We worked through 19 films that contain germanium in VASP, computing the work function and surface energy of each with PBEsol, and the results went into the table below.

| crystal | crystal structure | film | work function (eV) | surface energy (J/m²) |
|---|---|---|---|---|
| Ti2SiGe(100) | C2/m | 6.5 Å | 3.701 | 1.2 |
| TiGe2(100) | Fddd | 3.7 Å | 4.083 | 1.6 |
| HfTiSi2Ge2(100) | C2 | 8.7 Å | 4.139 | 1.7 |
| YAuGe(11-20) | P6_3mc | 6.6 Å | 4.213 | 1.5 |
| Ta2GeTe(010) | Imm2 | 5.4 Å | 4.370 | 2.0 |
| Ni2SiGe(001) | P2_1/m | 5.7 Å | 4.373 | 1.6 |
| ZrGe(100) | NiAs type | 3.8 Å | 4.390 | 1.5 |
| SiGeC(11-20) | P3m1 | 9.9 Å | 4.462 | 1.1 |
| GeP3(10-11) | R-3m | 10.3 Å | 4.484 | 0.6 |
| GeSb2Te4(10-11) | R-3m | 7.6 Å | 4.555 | 0.3 |
| Co2SiGe(100) | P2_1 | 17.9 Å | 4.585 | 1.8 |
| CoGe(001) | P2_13 | 4.6 Å | 4.628 | 1.5 |
| Si2Ge5C(11-20) | P3m1 | 5.7 Å | 4.722 | 0.6 |
| RhGe(100) | Pnma | 8.5 Å | 4.736 | 2.3 |
| SiGe2Pb(11-20) | R3m | 6.3 Å | 4.746 | 0.6 |
| CoNiSiGe(010) | Pmn2_1 | 5.3 Å | 4.803 | 2.3 |
| NiGe(010) | Pnma | 3.4 Å | 4.861 | 1.5 |
| Co2NiSiGe(11-20) | P3m1 | 7.6 Å | 4.887 | 2.0 |
| Si2Ge3C(100) | Imm2 | 5.4 Å | 4.894 | 1.0 |

The largest work function in the table belonged to Si2Ge3C(100) (4.894 eV), and the smallest work function belonged to Ti2SiGe(100) (3.701 eV). Here work function did not follow surface energy in either direction in any clear way. Averaged over the 3 crystals that contain titanium, the work function came to 3.974 eV, and over the rest to 4.607 eV.